Below are 9 crystals that contain lead with their elastic constant C13, bulk modulus and longitudinal speed of sound. The values come from calculations with PET-MAD-S 1.6, run in UPET 0.3.1.

\begin{tabular}{lrrrr}
\hline
crystal & structure & C13 (GPa) & bulk modulus (GPa) & longitudinal speed of sound (km/s) \\
\hline
CaZrAg2Pb2 & P-62m & 61.1 & 68 & 3.374 \\
La2Au2GePb & P3m1 & 54.9 & 67 & 3.136 \\
HgPbS2 & P4/mmm & 38.5 & 62 & 3.411 \\
CdPbP2 & I-42d & 47.5 & 56 & 3.840 \\
CdPb2Se3 & P-3m1 & 41.8 & 54 & 3.225 \\
Ge4Sn2Pb3C & R3m & 34.0 & 53 & 3.500 \\
Pb2SeS & R-3m & 42.0 & 52 & 3.303 \\
SnPb6Te7 & R-3m & 31.7 & 38 & 2.920 \\
Na2SrPbS4 & I-42m & 19.1 & 30 & 3.473 \\
\hline
\end{tabular}

- Most pairs of crystals follow one pattern. The one with the higher elastic constant C13 also has the higher bulk modulus.
- This does not hold for Pb2SeS and HgPbS2. Pb2SeS has the higher elastic constant C13 of the two, 42.0 GPa against 38.5 GPa. Its bulk modulus of 52 GPa is lower than the 62 GPa of HgPbS2.
- Crystals that contain sulfur, 3 of them, have a mean elastic constant C13 of 33.2 GPa. The remaining ones have a mean of 45.2 GPa.